Mean nearest-neighbour distance and formation energy across a set of crystals that contain silicon

None of the values in this table are measured. The mean nearest-neighbour distance and formation energy of these 8 crystals that contain silicon come from revPBE calculations carried out in GPAW.

| crystal | structure | mean nearest-neighbour distance (Å) | formation energy (eV/atom) |
|---|---|---|---|
| Ti6AlSiC4 | P-6m2 | 2.23 | -0.83 |
| NiPtSi | half-Heusler | 2.44 | -0.17 |
| TiSiO4 | Cmmm | 1.85 | -2.53 |
| CoSi | CsCl type | 2.43 | -0.35 |
| Nb6AlSiC4 | P-6m2 | 2.30 | -0.62 |
| SiGe2Sn | P-4m2 | 2.53 | 0.08 |
| Si3Ge | Imm2 | 2.39 | 0.03 |
| CoSi | rock salt | 2.35 | 0.14 |

The formation energy runs from -2.53 eV/atom for TiSiO4 up to 0.14 eV/atom for CoSi (rock salt). A higher formation energy usually goes with a larger mean nearest-neighbour distance in this table. This is a tendency, and it has exceptions. CoSi (rock salt) and NiPtSi run against this: CoSi (rock salt) has the higher formation energy (0.14 eV/atom against -0.17 eV/atom), yet its mean nearest-neighbour distance is smaller (2.35 Å against 2.44 Å).